**A computational survey of density, elastic constant C11, elastic constant C12 and lattice parameter a in crystals of space group P4mm**

The following table summarizes calculated density, elastic constant C11, elastic constant C12 and lattice parameter a for 6 crystals of space group P4mm. The calculations employed LDA as implemented in CP2K.

```
crystal	density (g/cm³)	C11 (GPa)	C12 (GPa)	a (Å)
Rb2Ca2SbAs	3.505	45.6	5.61	5.14
Zn2HgBiP	8.201	74.4	23.02	3.75
ZnSnO2	5.567	104.1	95.24	3.81
MgPbO2	6.540	117.7	94.67	3.93
GaCuO2	5.923	136.0	129.49	3.86
CuPbO2	8.798	196.8	117.40	3.82
```

In general, the elastic constant C11 is higher where the elastic constant C12 is higher, although the relation is not strict. This tendency is not without exceptions. Although ZnSnO2 has the higher elastic constant C12 (95.24 GPa against 94.67 GPa for MgPbO2), its elastic constant C11 of 104.1 GPa is lower than that of MgPbO2, 117.7 GPa. Among the crystals considered, CuPbO2 has the highest elastic constant C11 (196.8 GPa), while Rb2Ca2SbAs has the lowest (45.6 GPa).